**Formation energy, elastic constant C13 and elastic constant C33 of crystals of three elements**

Calculations with LDA in the unnamed code yielded the formation energy, elastic constant C13 and elastic constant C33 of 10 crystals of three elements, which are listed below.

| crystal | structure | formation energy (eV/atom) | C13 (GPa) | C33 (GPa) |
|---|---|---|---|---|
| Li3PSe4 | I-42m | -0.76 | 29.98 | 33.5 |
| BiPS4 | I-4 | -0.32 | 30.12 | 33.8 |
| LiNO3 | R-3c | -1.35 | 24.77 | 90.1 |
| Sc2GaCo | P4/mmm | -0.56 | 94.06 | 133.6 |
| Al2AsP | P3m1 | -0.53 | 43.94 | 159.5 |
| Mn4Co3Ni | P4/mmm | 0.14 | 174.34 | 309.4 |
| Mn4Co3Pt | P4/mmm | 0.10 | 213.58 | 310.9 |
| TaGeC2 | P6_3mc | 0.39 | 101.52 | 352.3 |
| MgSiO3 | R-3 | -3.13 | 88.28 | 372.7 |
| WMo2C3 | P-6m2 | -0.23 | 194.38 | 953.8 |

The formation energy is highest for TaGeC2 (0.39 eV/atom) and lowest for MgSiO3 (-3.13 eV/atom). The formation energy tends to be higher where the elastic constant C13 is higher, although the trend is not strict. Not all crystals follow this pattern. The elastic constant C13 is higher for Sc2GaCo (94.06 GPa) than for BiPS4 (30.12 GPa), whereas the formation energy of Sc2GaCo (-0.56 eV/atom) is lower than that of BiPS4 (-0.32 eV/atom). Another departure concerns Mn4Co3Pt, whose elastic constant C13 of 213.58 GPa exceeds the 101.52 GPa of TaGeC2, while its formation energy of 0.10 eV/atom is lower than the 0.39 eV/atom obtained for TaGeC2.